On the substitution energy and change in volume per atom of antimony-doped crystals

We consider here 12 antimony-doped crystals, whose substitution energy and change in volume per atom were computed with r2SCAN in the unnamed code and are listed in the table that follows.

| crystal | crystal structure | defect | substitution energy (eV) | change in volume (%) |
|---|---|---|---|---|
| Li2MgBi | P4/mmm | Sb-doped, cell of 32 atoms | -0.34 | -0.847 |
| Si2GeSn | P-6m2 | Sb-doped, cell of 32 atoms | 0.43 | 0.079 |
| V3Ge | Pm-3n | Sb-doped, cell of 32 atoms | 0.51 | 1.462 |
| Si7Ge | R3 | Sb-doped, cell of 32 atoms | 0.63 | 1.262 |
| In4Te3 | R-3m | Sb-doped, cell of 28 atoms | 0.70 | 0.888 |
| SiGe7 | Pmn2_1 | Sb-doped, cell of 32 atoms | 0.80 | 2.821 |
| Ta4As3P | C2 | Sb-doped, cell of 32 atoms | 1.82 | 1.378 |
| In3AgP2Te2 | P-4m2 | Sb-doped, cell of 32 atoms | 2.06 | 1.327 |
| Ga2S3 | P6_1 | Sb-doped, cell of 30 atoms | 2.40 | 1.608 |
| ZnS | P6_3mc | Sb-doped, cell of 32 atoms | 3.39 | 2.516 |
| Nb3S4 | P6_3/m | Sb-doped, cell of 28 atoms | 4.29 | 4.634 |
| ScN | P6_3/mmc | Sb-doped, cell of 32 atoms | 7.86 | 7.117 |

In most cases, the crystal with the higher substitution energy of a given pair is also the one with the larger change in volume per atom. The tendency does not hold for Sb-doped In4Te3 and Sb-doped V3Ge. Although the substitution energy of Sb-doped In4Te3 is higher (0.70 eV as against 0.51 eV), its change in volume per atom of 0.888 % is smaller than the 1.462 % of Sb-doped V3Ge.

The defect energies apply to neutral defects, atoms being exchanged with the pure elements.